VASP 6.6.1 was used with r2SCAN to calculate volume per atom, density of states near the Fermi level and density. The calculations cover 14 crystals of space group P4/mmm. The table below gives the results. The chemical formula alone gives the mean atomic mass. It is listed for reference, not as a calculated result.

<table>
<tr><th>crystal</th><th>volume per atom (Å³)</th><th>DOS within 0.2 eV of the Fermi level (states/eV per atom)</th><th>density (g/cm³)</th><th>mean atomic mass (u)</th></tr>
<tr><td>TaWN2</td><td>10.459</td><td>0.51</td><td>15.591</td><td>98.2</td></tr>
<tr><td>CdPbSeS</td><td>24.861</td><td>0.11</td><td>7.191</td><td>107.7</td></tr>
<tr><td>Rb2AlTlCl6</td><td>31.787</td><td>0.07</td><td>3.213</td><td>61.5</td></tr>
<tr><td>Al4CoPt</td><td>16.021</td><td>0.43</td><td>6.252</td><td>60.3</td></tr>
<tr><td>LiMgH2</td><td>11.876</td><td>0.20</td><td>1.163</td><td>8.3</td></tr>
<tr><td>NaInO</td><td>16.428</td><td>0.19</td><td>5.182</td><td>51.3</td></tr>
<tr><td>InAg</td><td>20.439</td><td>0.32</td><td>9.046</td><td>111.3</td></tr>
<tr><td>TiPdSi2</td><td>14.047</td><td>0.45</td><td>6.220</td><td>52.6</td></tr>
<tr><td>TlAuAs2</td><td>23.384</td><td>0.37</td><td>9.785</td><td>137.8</td></tr>
<tr><td>Cs2AuPBr6</td><td>31.890</td><td>0.13</td><td>5.067</td><td>97.3</td></tr>
<tr><td>K2ScTlCl6</td><td>33.155</td><td>0.15</td><td>2.706</td><td>54.0</td></tr>
<tr><td>InAg6Si</td><td>17.521</td><td>0.27</td><td>9.361</td><td>98.8</td></tr>
<tr><td>Ti3Co2Cu</td><td>13.330</td><td>1.16</td><td>6.748</td><td>54.2</td></tr>
<tr><td>GaCu</td><td>13.454</td><td>0.31</td><td>8.224</td><td>66.6</td></tr>
</table>

Crystals with a higher density of states near the Fermi level mostly have a smaller volume per atom. Al4CoPt and LiMgH2 are an example of an exception. Although the density of states near the Fermi level of Al4CoPt is higher, at 0.43 states/eV per atom against 0.20 states/eV per atom, its volume per atom is larger, at 16.021 Å³ against 11.876 Å³.